This table gives the formation energy, density of states near the Fermi level and mean nearest-neighbour distance of 10 crystals that contain thallium. The values are results of calculations with PBEsol in VASP. The mean atomic mass in the table was not computed. It is fixed by the chemical formula.

| crystal | structure | formation energy (eV/atom) | mean atomic mass (u) | DOS within 0.2 eV of the Fermi level (states/eV per atom) | mean nearest-neighbour distance (Å) |
|---|---|---|---|---|---|
| Cs2ScTlCl6 | P4/mmm | -1.77 | 73 | 0.2 | 2.7985 |
| TlCuO2 | P6_3/mmc | -0.61 | 75 | 0.7 | 1.9250 |
| TlFeNiS2 | I-4m2 | -0.41 | 77 | 0.6 | 2.4191 |
| LiTlNi2 | P6_3/mmc | 0.05 | 82 | 0.6 | 2.4618 |
| TlSb2P3 | P-6m2 | 0.31 | 90 | 0.6 | 2.5530 |
| InTlP2 | P4/mmm | 0.20 | 95 | 0.4 | 2.6589 |
| MgTl | CsCl type | -0.09 | 114 | 0.4 | 3.1357 |
| TlAuAs2 | P4/mmm | 0.18 | 138 | 0.4 | 2.7720 |
| SrTl2 | P6_3/mmc | -0.40 | 165 | 0.3 | 3.1545 |
| TlHg | CsCl type | -0.02 | 202 | 0.5 | 3.2484 |

Among these crystals, the mean nearest-neighbour distance of TlHg is largest, namely 3.2484 Å. That of TlCuO2 is smallest, namely 1.9250 Å. On the whole, the mean nearest-neighbour distance is smaller where the density of states near the Fermi level is higher. This is a tendency, not a law. TlHg is an exception. Its density of states near the Fermi level is higher than that of Cs2ScTlCl6 (0.5 states/eV per atom against 0.2 states/eV per atom). Yet its mean nearest-neighbour distance, 3.2484 Å, is larger than that of Cs2ScTlCl6, 2.7985 Å.